Table of densities of states near the Fermi level for crystals of three elements

LDA calculations in GPAW gave the densities of states near the Fermi level listed here for 12 crystals of three elements. The geometries used here were relaxed with PBE+D3(BJ) beforehand. The mean atomic mass column is derived from the formula, not computed.

| crystal | DOS within 0.2 eV of the Fermi level (states/eV per atom) | mean atomic mass (u) |
|---|---|---|
| NbTeSe (P-6m2) | 1.07 | 99.8 |
| Nb2Se3S (P3m1) | 0.91 | 75.8 |
| Nb2SeS3 (P3m1) | 0.89 | 60.2 |
| ZrReSe4 (P-6m2) | 0.62 | 98.9 |
| ZrSnTe4 (P2/m) | 0.50 | 120.1 |
| SbPS4 (P3m1) | 0.49 | 46.8 |
| TiSn2Se6 (R-3) | 0.47 | 84.3 |
| TaMoS4 (Pm) | 0.45 | 67.5 |
| PtSnTe4 (C2/m) | 0.45 | 137.4 |
| TaWS4 (P-6m2) | 0.39 | 82.2 |
| TiSnSe4 (C2/m) | 0.37 | 80.4 |
| ScAuH4 (Cmmm) | 0.14 | 41.0 |

There is no clear link between density of states near the Fermi level and mean atomic mass here. Crystals that contain niobium (3 in the table) average 0.96 states/eV per atom in density of states near the Fermi level, the rest 0.43 states/eV per atom. The highest density of states near the Fermi level belongs to NbTeSe at 1.07 states/eV per atom, the lowest density of states near the Fermi level to ScAuH4 at 0.14 states/eV per atom.